Band gaps for a set of crystals of space group Pc

The table below gives the band gaps of 6 crystals of space group Pc, calculated with LAK in VASP 6.6.1. For the structures themselves, I relied on an earlier relaxation with r2SCAN. Unlike the other columns, the mean atomic mass is taken from the formula rather than from the calculations.

```json
[
  {"crystal": "SiGeO4", "band gap (eV)": 5.047, "mean atomic mass (u)": 27.5},
  {"crystal": "SnSiO4", "band gap (eV)": 3.474, "mean atomic mass (u)": 35.1},
  {"crystal": "MgZnCl4", "band gap (eV)": 5.453, "mean atomic mass (u)": 38.6},
  {"crystal": "HfTiO4", "band gap (eV)": 3.797, "mean atomic mass (u)": 48.4},
  {"crystal": "TiSeS", "band gap (eV)": 1.426, "mean atomic mass (u)": 53.0},
  {"crystal": "ZrHfSe4", "band gap (eV)": 1.159, "mean atomic mass (u)": 97.6}
]
```

Crystals with a larger band gap tend, on the whole, to have a lower mean atomic mass. An exception can be seen in MgZnCl4, whose band gap (5.453 eV) is larger than that of SiGeO4 (5.047 eV), while its mean atomic mass (38.6 u) is higher than that of SiGeO4 (27.5 u). The band gap is largest for MgZnCl4 and smallest for ZrHfSe4, at 5.453 eV and 1.159 eV.